Antimony vacancies and their calculated outward shift of the neighbours and maximum shift of a host atom

The table below gives the outward shift of the neighbours and maximum shift of a host atom of 9 antimony vacancies, as calculated with PBEsol in the unnamed code.

| crystal | crystal structure | defect | mean outward shift of neighbours (Å) | max. shift of a host atom (Å) |
|---|---|---|---|---|
| Al4Ga2Sb3As2P | Pm | Sb vacancy (site 3 of 3), cell of 47 atoms | −0.5 | 0.7 |
| Al6InSb7 | R3m | Sb vacancy (site 1 of 7), cell of 41 atoms | −0.4 | 0.8 |
| AlInSbAs | P3m1 | Sb vacancy, cell of 35 atoms | −0.3 | 0.9 |
| CuAuSb | Pmm2 | Sb vacancy (next to 6 Au and 3 Cu), cell of 23 atoms | −0.1 | 0.6 |
| LaScSb | I4/mmm | Sb vacancy, cell of 29 atoms | 0.0 | 0.0 |
| ZrHfSbAs | P6_3mc | Sb vacancy, cell of 31 atoms | 0.0 | 0.1 |
| NaFe4Sb12 | Im-3 | Sb vacancy, cell of 33 atoms | 0.1 | 0.3 |
| YPtSb | half-Heusler | Sb vacancy, cell of 23 atoms | 0.1 | 0.1 |
| AlB5Sb6 | P3m1 | Sb vacancy (site 3 of 6), cell of 47 atoms | 0.9 | 1.6 |

At the upper end of the range in outward shift of the neighbours stands the Sb vacancy in AlB5Sb6, with 0.9 Å. At the lower end stands the Sb vacancy in Al4Ga2Sb3As2P, with −0.5 Å. For the crystals listed, knowledge of the outward shift of the neighbours gives little indication of the maximum shift of a host atom. The mean outward shift of the neighbours is −0.3 Å for the 3 crystals that contain arsenic, as against 0.1 Å for the rest of the table.